### Mean nearest-neighbour distance and density of crystals of four elements

This table covers 10 crystals of four elements. Their mean nearest-neighbour distance and density were calculated with LDA using SIESTA.

```
crystal,structure,mean nearest-neighbour distance (Å),density (g/cm³)
NbBi2SbF2,P-6m2,2.761,9.4
ScIn2Sb2As,P-6m2,2.687,5.1
TaW2MoSi8,P2/m,2.599,9.0
In2CuBiSe2,I-4m2,2.578,6.5
RuMoTe2Se2,P2/m,2.548,7.9
TiAg4Se2S2,P-42_1m,2.419,6.1
SrHf2PbO6,P4/nbm,2.160,9.4
YSc2InO6,R3,2.091,5.3
CoNi2PtB4,Pm,1.952,10.3
TiNbV2O8,P2/m,1.920,5.1
```

Similar mean nearest-neighbour distance does not imply similar density: TaW2MoSi8 (2.599 Å, 9.0 g/cm³) and In2CuBiSe2 (2.578 Å, 6.5 g/cm³) show this. Sorting the table by mean nearest-neighbour distance does not bring the densities into any clear order. A mean density of 5.6 g/cm³ holds for the 3 crystals that contain indium. For the remaining crystals it is 8.2 g/cm³.